Here we report calculated band gap, electron affinity and mean nearest-neighbour distance for 13 sheets that contain selenium. All values come from rev-vdW-DF2 calculations run in Quantum ESPRESSO 7.5.

```
crystal	form	band gap (eV)	electron affinity (eV)	mean nearest-neighbour distance (Å)
Ge4SeS3	single layer	1.173	3.620	2.4526
WTeSe	4 layers	0.716	3.685	2.6177
WSe2	parallel, Se over a hollow	1.380	3.833	2.5429
WMoSe4	single layer	1.504	3.923	2.5377
MoSe2	turned 180°, Se over Mo	1.202	4.183	2.5359
GaSe	parallel, Se over Se	1.522	4.271	2.4635
CdPSe3	2 layers	1.154	4.685	2.3403
PtSeS	2 layers	0.528	4.942	2.4407
Sc2Ge2Se5	2 layers	0.885	5.102	2.7176
ZrHf3Se8	single layer	0.535	5.198	2.6792
ZrHf2Se5S	single layer	0.609	5.199	2.6322
Sc2Te2Se	2 layers	0.153	5.200	2.8275
ZrSn2Se6	single layer	0.217	5.810	2.7139
```

The band gap ranges from 0.153 eV for Sc2Te2Se to 1.522 eV for GaSe. On the whole, the electron affinity falls as the band gap rises.

One exception is given by GaSe and Ge4SeS3: the band gap is larger for GaSe (1.522 eV) than for Ge4SeS3 (1.173 eV), while the electron affinity is larger for GaSe (4.271 eV) than for Ge4SeS3 (3.620 eV). With a nearly equal band gap (1.173 eV versus 1.154 eV), Ge4SeS3 and CdPSe3 still have a markedly different electron affinity, 3.620 eV versus 4.685 eV.